Each row is one of 7 crystals of 5 elements. The columns give the mean nearest-neighbour distance and formation energy. These were calculated in CP2K with PBEsol.

```
crystal,mean nearest-neighbour distance (Å),formation energy (eV/atom)
NaLaZrHfO6 (I-4),2.15,-3.2994
LaLuTaNbO8 (P2),1.98,-3.2528
Ba3SrTaNbO9 (P3m1),2.17,-3.0588
Ba4ZrTiSn2O12 (I4/mmm),2.21,-2.7384
AlGaIn2S5O (Cm),2.28,-0.8828
MgZnCd2Se2S2 (Fmm2),2.45,-0.7898
Al3InSbAsP2 (Pmm2),2.47,-0.3296
```

The formation energy and the mean nearest-neighbour distance tend to rise together. A higher formation energy mostly goes with a larger mean nearest-neighbour distance. Compare LaLuTaNbO8 and NaLaZrHfO6. LaLuTaNbO8 has a higher formation energy, −3.2528 eV/atom against −3.2994 eV/atom. Yet its mean nearest-neighbour distance is smaller, 1.98 Å against 2.15 Å.